The table below lists the layer spacing and mean nearest-neighbour distance of 6 sheets that contain tin, all calculated with MACE-MPA-0+D3(BJ) in MACE 0.3.16.

| crystal | form | layer spacing (Å) | mean nearest-neighbour distance (Å) |
|---|---|---|---|
| SnSeS | 4 layers | 5.975 | 2.6300 |
| ZrTiSn2S8 | 2 layers | 5.557 | 2.4861 |
| ZnSnTe2 | 3 layers | 8.069 | 2.6955 |
| Sn3PbO4 | 2 layers | 4.947 | 2.2357 |
| PtSnS4 | 2 layers | 5.342 | 2.4354 |
| Sn2SeS3 | 2 layers | 5.692 | 2.6009 |

The crystals follow one and the same order whether they are sorted by mean nearest-neighbour distance or by layer spacing.